Listed are 12 crystals that contain oxygen together with their density and volume per atom. The numbers come from calculations with PBE, run in VASP. The mean atomic mass is not a calculated result. It follows directly from the chemical formula.

```
crystal   structure  density (g/cm³)  volume per atom (Å³)  mean atomic mass (u)
Ta2GeO       P4/mmm            12.20                  15.3                   113
Ag2BiO2        Immm             8.53                  17.8                    91
Zn3In4O       P-3m1             6.93                  20.1                    84
LaO4          Im-3m             4.02                  16.8                    41
MgZn3O4       P-43m             4.79                  12.3                    36
Mg3SeO        Pm-3m             3.21                  17.4                    34
Mg2Ti3O3     P4/mmm             4.02                  12.4                    30
Al2O           Fmmm             2.51                  15.4                    23
Mg5O          P-62m             1.79                  21.3                    23
LiAl4O         Cmmm             2.04                  17.7                    22
Mg2O         P4_2nm             2.26                  15.8                    22
MgO          P6_3mc             2.75                  12.2                    20
```

The largest volume per atom in the table belongs to Mg5O, at 21.3 Å³. At the other end, MgO has the smallest volume per atom, at 12.2 Å³. In this table the mean atomic mass and the volume per atom show no clear relation to each other. As a rule, PBE overestimates volumes slightly. The densities are therefore slightly lower than measured ones.